The table lists 7 crystals that contain calcium with their band gap and effective hole mass, all calculated with PBE in ABINIT. Before these calculations, the structures had been relaxed with PBEsol.

| crystal | structure | band gap (eV) | hole mass (mₑ) |
|---|---|---|---|
| Ca3PCl3 | Pm-3m | 1.73 | 0.4 |
| Ca3PF3 | Pm-3m | 2.23 | 0.5 |
| Ca6SnO8 | Fm-3m | 3.35 | 1.1 |
| CaH12Br2O6 | P321 | 4.29 | 1.3 |
| Ca3PH3 | Pm-3m | 2.33 | 1.6 |
| BaCaBr2F2 | R3m | 4.84 | 1.8 |
| CaLi2SiO4 | I-42m | 5.50 | 2.2 |

In most cases a crystal whose effective hole mass is larger than another's also has a band gap that is larger. This does not hold for Ca3PH3 against Ca6SnO8. With 1.6 mₑ its effective hole mass is larger than the 1.1 mₑ of Ca6SnO8, but its band gap is smaller: 2.33 eV compared with 3.35 eV. Taking only the 3 crystals that contain phosphorus, the mean band gap comes to 2.10 eV, against 4.50 eV for the remaining ones. The band gap is largest for CaLi2SiO4 (5.50 eV) and smallest for Ca3PCl3 (1.73 eV).

Band gaps calculated with PBE are usually smaller than measured ones.